Calculations with Tersoff, carried out in LAMMPS, provided the density, mean nearest-neighbour distance and longitudinal speed of sound of the 12 elemental crystals given in the table.

| crystal | structure | density (g/cm³) | mean nearest-neighbour distance (Å) | longitudinal speed of sound (km/s) |
|---|---|---|---|---|
| C | P6_3/mmc | 3.5 | 1.544 | 18.4 |
| C | R-3 | 3.6 | 1.558 | 15.7 |
| C | P4_32_12 | 3.5 | 1.583 | 13.1 |
| Si | Ia-3 | 2.5 | 2.320 | 7.7 |
| Si | I4/mmm | 2.2 | 2.335 | 8.0 |
| Si | Cmcm | 2.1 | 2.352 | 7.9 |
| Si | R-3 | 2.6 | 2.370 | 7.5 |
| Ge | Ia-3 | 5.7 | 2.397 | 4.6 |
| Ge | I4/mmm | 5.0 | 2.437 | 5.0 |
| Ge | P6_3/mmc | 5.3 | 2.449 | 5.4 |
| Ge | diamond | 5.3 | 2.449 | 5.4 |
| Ge | P4_32_12 | 5.5 | 2.499 | 3.4 |

- With 18.4 km/s, C (P6_3/mmc) has the highest longitudinal speed of sound of all crystals in the table, whereas the longitudinal speed of sound of Ge (P4_32_12) is lowest, at 3.4 km/s.
- In general, a larger mean nearest-neighbour distance is accompanied by a lower longitudinal speed of sound.
- This trend is not followed by Ge (P6_3/mmc) and Ge (Ia-3). For Ge (P6_3/mmc), the mean nearest-neighbour distance is 2.449 Å and the longitudinal speed of sound is 5.4 km/s, while for Ge (Ia-3) they are 2.397 Å and 4.6 km/s. Thus the mean nearest-neighbour distance of Ge (P6_3/mmc) is larger, but its longitudinal speed of sound is higher.
- The 3 crystals that contain carbon have a mean longitudinal speed of sound of 15.7 km/s, whereas the mean for the remaining crystals is 6.1 km/s.